Below are 11 crystals of space group C2 with their density and band gap. All values were calculated with r2SCAN using VASP.

```
crystal,density (g/cm³),band gap (eV)
Ti2CuW3,12.722,0.0
AlGa3Ru2,8.726,0.2
Ga2Cd4AgAuO8,7.035,0.0
Fe2Se2S,6.535,0.0
Lu2Y2S3O3,5.594,3.4
YScN2,5.131,0.5
CdSi2SnO7,5.032,3.5
TiGe4SnO12,4.529,3.8
Li7Mn4CoO12,4.259,0.6
CsRbPdBr3Cl3,3.972,0.8
B5As2P3,3.970,1.4
```

- As a tendency, a higher density goes with a smaller band gap.
- For Lu2Y2S3O3 and Li7Mn4CoO12 the order is different: Lu2Y2S3O3 has the higher density (5.594 g/cm³ versus 4.259 g/cm³), while its band gap (3.4 eV) is larger than that of Li7Mn4CoO12 (0.6 eV).
- The density of Ti2CuW3 is the highest in the table, at 12.722 g/cm³, and that of B5As2P3 the lowest, at 3.970 g/cm³.